For 17 crystals of space group Pm that contain tin, the formation energy and density of states near the Fermi level were calculated with PBE using CP2K. The results are given below.

| crystal | formation energy (eV/atom) | DOS within 0.2 eV of the Fermi level (states/eV per atom) |
|---|---|---|
| Ti2V2Si3Sn | -0.333 | 0.74 |
| Zn3Pt3Sn2 | -0.302 | 0.41 |
| Si3Ge2SnC2 | 0.214 | 0.25 |
| CuAg2Sn | 0.059 | 0.29 |
| In2Au3Sn3 | -0.070 | 0.42 |
| In3Ag2AuSn2 | -0.036 | 0.36 |
| In3Ag3SnSb | 0.040 | 0.38 |
| In3CoAg2Sn2 | 0.120 | 0.56 |
| NiAg5Sn2 | 0.066 | 0.40 |
| Ni3Cu3Sn2 | -0.001 | 0.55 |
| Cu2AgAu3Sn2 | 0.024 | 0.32 |
| Cd3Pt3SnSb | -0.225 | 0.28 |
| Ag2AuSn | -0.038 | 0.29 |
| Ni3PtSi2Sn2 | -0.340 | 0.31 |
| Cd3HgPd3Sn | -0.230 | 0.34 |
| NiCu3Au2Sn2 | -0.002 | 0.41 |
| In3CuAg2Sn2 | 0.059 | 0.38 |

The formation energy and the density of states near the Fermi level show no clear relation in this table. Of the crystals listed, Ti2V2Si3Sn has the highest density of states near the Fermi level (0.74 states/eV per atom) and Si3Ge2SnC2 the lowest density of states near the Fermi level (0.25 states/eV per atom).